For 15 crystals that contain platinum, the table gives the Fermi velocity and density of states near the Fermi level as calculated with WC using SIESTA. The crystal structures were relaxed with PBE beforehand. Mean atomic masses come from the chemical formulas, not from the calculations.

\begin{tabular}{lrrrr}
\hline
crystal & structure & mean Fermi velocity (×10⁵ m/s) & DOS within 0.2 eV of the Fermi level (states/eV per atom) & mean atomic mass (u) \\
\hline
MnNi2Pt & Pmmm & 2.287 & 1.219 & 91.9 \\
CoNi2Pt & Pmmm & 2.567 & 1.240 & 92.8 \\
CuPt3 & Pmmm & 2.641 & 1.388 & 162.2 \\
FeNi2Pt & Pmmm & 2.651 & 1.039 & 92.1 \\
MgPtO2 & R-3m & 2.677 & 0.900 & 62.8 \\
Co2PdPt & Pmmm & 2.827 & 1.263 & 104.8 \\
Fe2NiPt & P2/m & 3.117 & 0.892 & 91.4 \\
FeNiPdPt & Pmmm & 3.123 & 0.795 & 104.0 \\
Pt2Rh & CdI2 type & 3.498 & 1.920 & 164.4 \\
Fe2NiPt & Pmmm & 4.141 & 0.646 & 91.4 \\
Pt2SiGe & Pmm2 & 5.646 & 0.535 & 122.7 \\
PtSb & NiAs type & 7.468 & 0.491 & 158.4 \\
PtTe & R-3m & 7.600 & 0.479 & 161.3 \\
AlCuPt & Imm2 & 9.186 & 0.295 & 95.2 \\
Pt2Si & I4/mmm & 10.542 & 0.253 & 139.4 \\
\hline
\end{tabular}

A higher density of states near the Fermi level mostly goes with a lower Fermi velocity. Compared with FeNi2Pt, Pt2Rh has the higher density of states near the Fermi level (1.920 states/eV per atom against 1.039 states/eV per atom) and still the higher Fermi velocity (3.498 ×10⁵ m/s against 2.651 ×10⁵ m/s). A mean Fermi velocity of 2.981 ×10⁵ m/s holds for the 6 crystals that contain nickel, and one of 5.787 ×10⁵ m/s for the others.